Worked example: formation energy, Young's modulus and minimum optical phonon frequency of crystals that contain hafnium

The table lists the formation energy, Young's modulus and minimum optical phonon frequency of 9 crystals that contain hafnium. All values were calculated with PET-MAD-S 1.6 in UPET.

```
crystal     structure  formation energy (eV/atom)  Young's modulus (GPa)  min. optical phonon at Γ (cm⁻¹)
HfW2SnTe8        C2/m                      −0.199                  40.22                          −136.17
HfReTe2S2        Imm2                      −0.813                  42.60                            44.45
Hf2Pt2SeS7         Cm                      −1.033                  61.83                            35.43
HfTaSi2          Pmmm                      −0.300                 142.80                          −123.73
ZrHf2Ti2N5        R3m                      −1.930                 348.77                            90.00
HfTa5C6         P-3m1                      −0.806                 363.99                            69.04
HfTi2CN2         Immm                      −1.697                 403.24                           164.22
Zr5HfN6            Cm                      −1.968                 408.80                           140.44
HfVN2           P-6m2                      −1.518                 454.04                           192.08
```

Of all the crystals, HfW2SnTe8 has the highest formation energy. It is −0.199 eV/atom. At the other end stands Zr5HfN6, with −1.968 eV/atom. There is a trend. A higher minimum optical phonon frequency tends to go with a lower formation energy.

Compare HfTa5C6 and Hf2Pt2SeS7. The minimum optical phonon frequency is higher for HfTa5C6, 69.04 cm⁻¹ against 35.43 cm⁻¹. Still, the formation energy of HfTa5C6 is higher, −0.806 eV/atom against −1.033 eV/atom. On average, the formation energy is −1.778 eV/atom for the crystals that contain nitrogen, of which there are 4. It is −0.630 eV/atom for the rest. Look at the signs in the table. A negative frequency here is really an imaginary one. An imaginary frequency means that the structure is not stable in this form.